### Young's modulus, elastic constant C12 and elastic constant C44 calculated for crystals that contain magnesium

What follows is a table of 9 crystals that contain magnesium. The Young's modulus, elastic constant C12 and elastic constant C44 given for each were calculated in VASP with r2SCAN+D4.

| crystal | structure | Young's modulus (GPa) | C12 (GPa) | C44 (GPa) |
|---|---|---|---|---|
| MgO | zinc blende | 137.8 | 115.62 | 90.04 |
| MgS | zinc blende | 57.0 | 54.87 | 32.35 |
| MgSe | zinc blende | 47.7 | 44.75 | 26.27 |
| MgHgSe2 | P3m1 | 40.3 | 44.61 | 12.42 |
| MgHgTe2 | P3m1 | 35.3 | 34.60 | 10.85 |
| MgTe | zinc blende | 36.4 | 33.48 | 19.30 |
| Mg4Te3Se | P3m1 | 37.8 | 33.42 | 12.16 |
| MgCl2 | R-3m | 32.9 | 19.10 | 4.97 |
| MgI2 | R-3m | 23.8 | 13.68 | 4.42 |

As a broad tendency, the crystals with the higher elastic constant C12 are also those with the higher Young's modulus, but the tendency admits exceptions. One departure from the rule is found in MgHgTe2, whose elastic constant C12 of 34.60 GPa is higher than the 33.42 GPa of Mg4Te3Se, while its Young's modulus of 35.3 GPa is lower than the 37.8 GPa of Mg4Te3Se. The elastic constant C12 spans a range from 13.68 GPa for MgI2 up to 115.62 GPa for MgO. Along the series MgO 115.62 GPa, MgS 54.87 GPa, MgSe 44.75 GPa, MgTe 33.48 GPa, in which a single element moves down its group, the elastic constant C12 goes down with every step.